**Computed band gap and effective hole mass of crystals of three elements**

Using FLEUR MaX-R8.1 with WC, the band gap and effective hole mass were calculated for 11 crystals of three elements, and the table below presents them side by side. The structures used here were not relaxed with the same method but had been relaxed beforehand with PBE+D3(BJ). Unlike the other columns, the mean atomic mass is not computed from the calculations. It is fixed by the formula alone.

| crystal | structure | mean atomic mass (u) | band gap (eV) | hole mass (mₑ) |
|---|---|---|---|---|
| BiIO | P4/nmm | 117 | 1.51 | 0.60 |
| MoTeSe | P6_3mc | 101 | 0.53 | 1.10 |
| MoTeSe | R3m | 101 | 0.54 | 1.05 |
| In4Se3S | P3m1 | 91 | 0.40 | 0.14 |
| BiClO | P4/nmm | 87 | 2.55 | 1.12 |
| ZrHf3S8 | P-3m1 | 74 | 0.68 | 0.62 |
| ZrHfS4 | P2/m | 66 | 0.64 | 0.62 |
| GaInS2 | P6_3mc | 62 | 0.86 | 0.28 |
| Mo2SeS3 | P3m1 | 61 | 0.64 | 0.78 |
| ZrSn3S8 | P-3m1 | 59 | 0.43 | 0.42 |
| ZnSiN2 | R3m | 30 | 0.71 | 0.57 |

For this set of crystals, the band gap and the effective hole mass vary largely independently of one another. BiClO stands out with a band gap of 2.55 eV, the largest in the table, while the band gap of In4Se3S, at 0.40 eV, is the smallest. The 6 crystals that contain sulfur have a mean band gap of 0.61 eV, compared with 1.17 eV for the remaining ones.